**Crystals of the CsCl type and their density, lattice parameter a, maximum zone-centre phonon frequency without LO shift and Fermi velocity**

We report the density, lattice parameter a, maximum zone-centre phonon frequency without LO shift and Fermi velocity of 9 crystals of the CsCl type. The values were obtained from r2SCAN+rVV10 calculations in VASP 6.6.1.

```
crystal,density (g/cm³),a (Å),"max. phonon at Γ, no LO shift (cm⁻¹)",mean Fermi velocity (×10⁵ m/s)
MgSc,2.49,3.59,271.63,3.64
HfPb,13.99,3.58,119.76,3.40
LuAu,14.62,3.48,89.76,8.06
LiMg,1.30,3.42,369.93,9.63
MgAu,10.64,3.26,207.21,13.66
ZnAu,14.09,3.14,145.53,15.26
FePd,9.68,3.03,183.86,3.48
CoPt,15.39,3.01,202.25,4.58
AlIr,13.62,2.99,300.29,5.08
```

CoPt shows the highest density, 15.39 g/cm³. At the other end, LiMg has the lowest density, 1.30 g/cm³. On the whole, the maximum zone-centre phonon frequency without LO shift and the density move in opposite directions, with a higher maximum zone-centre phonon frequency without LO shift mostly matching a lower density. A departure from this pattern appears for CoPt and HfPb. The maximum zone-centre phonon frequency without LO shift is higher for CoPt (202.25 cm⁻¹) than for HfPb (119.76 cm⁻¹), yet the density is higher for CoPt (15.39 g/cm³) than for HfPb (13.99 g/cm³). Another counterexample is AlIr. Although its maximum zone-centre phonon frequency without LO shift (300.29 cm⁻¹) is higher than that of FePd (183.86 cm⁻¹), its density (13.62 g/cm³) is higher than that of FePd (9.68 g/cm³). Separating the 3 crystals that contain magnesium from the rest gives mean density values of 4.81 g/cm³ and 13.56 g/cm³, respectively.